This table collects calculated mean nearest-neighbour distance and Young's modulus for 7 crystals that contain tin. The calculations were carried out in GPAW with PBEsol.

| crystal | mean nearest-neighbour distance (Å) | Young's modulus (GPa) |
|---|---|---|
| SiGeSn2O8 (Immm) | 1.87 | 295 |
| SnO2 (rutile) | 2.06 | 233 |
| Si4GeSnC2 (I-4) | 2.07 | 199 |
| Si2Sn (P-3m1) | 2.45 | 106 |
| Ge3Sn (P-6m2) | 2.50 | 90 |
| Li2AuSn (F-43m) | 2.79 | 76 |
| CdSnAsP (I2_12_12_1) | 2.56 | 70 |

The mean nearest-neighbour distance is largest for Li2AuSn, at 2.79 Å, and smallest for SiGeSn2O8, at 1.87 Å. The data suggest that the Young's modulus tends to decrease as the mean nearest-neighbour distance increases, even if not every crystal follows this. Li2AuSn goes against this. Its mean nearest-neighbour distance is larger than that of CdSnAsP (2.79 Å against 2.56 Å), yet its Young's modulus is higher (76 GPa against 70 GPa).